## Crystals that contain aluminium: calculated effective electron mass and minimum direct gap

The table gives the effective electron mass and minimum direct gap of 10 crystals that contain aluminium, all of which I computed at the PBEsol level using VASP. For the crystal structures, I relied on a prior relaxation performed with PBE.

```json
[
  {"crystal": "Sc2AlGaO6", "structure": "R3", "electron mass (mₑ)": 2.2, "minimum direct gap (eV)": 4.4},
  {"crystal": "HfAl2PbO6", "structure": "Imm2", "electron mass (mₑ)": 1.1, "minimum direct gap (eV)": 3.3},
  {"crystal": "ScAlAs2", "structure": "R3m", "electron mass (mₑ)": 0.9, "minimum direct gap (eV)": 1.6},
  {"crystal": "Al3GaP4", "structure": "P-43m", "electron mass (mₑ)": 0.6, "minimum direct gap (eV)": 1.5},
  {"crystal": "LiZr2AlO6", "structure": "Pmm2", "electron mass (mₑ)": 0.5, "minimum direct gap (eV)": 2.4},
  {"crystal": "ScAl2InN4", "structure": "Pm", "electron mass (mₑ)": 0.2, "minimum direct gap (eV)": 2.1},
  {"crystal": "AlInO3", "structure": "R32", "electron mass (mₑ)": 0.2, "minimum direct gap (eV)": 2.5},
  {"crystal": "Sc3Al2InN6", "structure": "P4mm", "electron mass (mₑ)": 0.2, "minimum direct gap (eV)": 0.4},
  {"crystal": "AlInS3", "structure": "R3c", "electron mass (mₑ)": 0.1, "minimum direct gap (eV)": 1.4},
  {"crystal": "Al3Ga2As5", "structure": "R3m", "electron mass (mₑ)": 0.1, "minimum direct gap (eV)": 0.8}
]
```

I observe a tendency for the minimum direct gap to increase along with the effective electron mass, with some exceptions. An exception is found for ScAlAs2 and AlInO3: the effective electron mass of ScAlAs2 is larger (0.9 mₑ against 0.2 mₑ), yet its minimum direct gap is smaller (1.6 eV against 2.5 eV). I find the largest minimum direct gap for Sc2AlGaO6 and the smallest for Sc3Al2InN6, at 4.4 eV and 0.4 eV respectively.